Below you will find minimum direct gaps of 9 crystals that contain oxygen. The numbers come from HSE03 calculations run in VASP. All structures used here come from an earlier relaxation with PBEsol. The average atomic mass needs no calculation of this kind, since the formula fixes it.

```
crystal,structure,minimum direct gap (eV),mean atomic mass (u)
TiSiO4,Cmmm,2.40,23.3
HfSiO4,Cmmm,3.27,45.1
HfTiO4,I4_1/amd,5.01,48.4
FeSbO3,R3c,2.63,45.1
TaNbO5,P2_1/m,3.91,50.6
PbTiO3,P4mm,3.28,60.6
BaTiO3,Amm2,3.73,46.6
Rb2O,antifluorite,3.29,62.3
LaLuO3,Pnma,6.18,72.4
```

In most cases a larger minimum direct gap goes along with a higher mean atomic mass. HfTiO4 and Rb2O are a case where it does not hold. HfTiO4 has 5.01 eV for minimum direct gap and Rb2O has 3.29 eV, yet the mean atomic mass of HfTiO4 is lower, at 48.4 u against 62.3 u. Of all the crystals listed, LaLuO3 has the largest minimum direct gap (6.18 eV) and TiSiO4 the smallest (2.40 eV).